**The ionisation energy and minimum direct gap of films that contain lead**

None of the values in this table are measured. The ionisation energy and minimum direct gap of these 11 films that contain lead come from r2SCAN calculations carried out in GPAW.

```
crystal          crystal structure    film  ionisation energy (eV)  minimum direct gap (eV)
Pb3TeSe2(001)                 Immm  13.2 Å                     4.8                    1.220
Cd2Pb3Se5(010)                C2/m  12.0 Å                     4.8                    1.329
CdPb2S3(100)                  Immm   4.0 Å                     5.1                    2.428
Ca2PbO4(010)                  Pbam   4.9 Å                     5.2                    2.317
GePb2C(11-20)                  R3m   4.0 Å                     4.6                    0.643
Pb3Se2S(11-20)               P-3m1   8.5 Å                     4.8                    1.547
Pb5SeS4(100)                  C2/m  18.5 Å                     4.7                    0.843
GePb3C2(11-20)                P3m1   5.9 Å                     4.2                    0.579
MgPbS2(010)                   Pmmn  17.1 Å                     4.7                    2.089
HgPbS2(11-20)                  R3m   8.2 Å                     5.4                    1.907
MgPb2Te2Se(110)               I4mm   9.4 Å                     4.7                    1.207
```

Of all the crystals listed, HgPbS2(11-20) has the highest ionisation energy (5.4 eV) and GePb3C2(11-20) the lowest (4.2 eV). In most cases, going to a crystal with a higher ionisation energy also brings a larger minimum direct gap. Pb3TeSe2(001) and MgPbS2(010) run against this: Pb3TeSe2(001) has the higher ionisation energy (4.8 eV against 4.7 eV), yet its minimum direct gap is smaller (1.220 eV against 2.089 eV).